The table below gives the formation energy, mean nearest-neighbour distance and density for 8 crystals that contain gallium. All numbers come from r2SCAN calculations run in VASP.

\begin{tabular}{lrrrr}
\hline
crystal & structure & formation energy (eV/atom) & mean nearest-neighbour distance (Å) & density (g/cm³) \\
\hline
Ga2Te3 & Cc & -0.4022 & 2.61 & 5.415 \\
ScGaN2 & R-3m & -1.1786 & 2.17 & 5.674 \\
AlGa2InSb3As & Cm & -0.2590 & 2.59 & 5.178 \\
Li2Ga5 & P4/mbm & -0.1686 & 2.69 & 5.263 \\
KGaTeO & Pmm2 & -1.1475 & 2.32 & 4.078 \\
Al4Ga2As3P3 & Pm & -0.6131 & 2.39 & 3.623 \\
GaBiO3 & cubic perovskite & -1.5169 & 2.09 & 9.426 \\
Ga3In3Sb5P & Pm & -0.2388 & 2.63 & 5.445 \\
\hline
\end{tabular}

Li2Ga5 has a formation energy of -0.1686 eV/atom. This is the highest formation energy in the table. GaBiO3 has the lowest formation energy, at -1.5169 eV/atom. Most crystals with a higher formation energy also show a larger mean nearest-neighbour distance. This does not have to hold for every pair. One exception can be seen when AlGa2InSb3As is compared with Ga2Te3. AlGa2InSb3As has the higher formation energy, -0.2590 eV/atom against -0.4022 eV/atom. But its mean nearest-neighbour distance is smaller, 2.59 Å against 2.61 Å.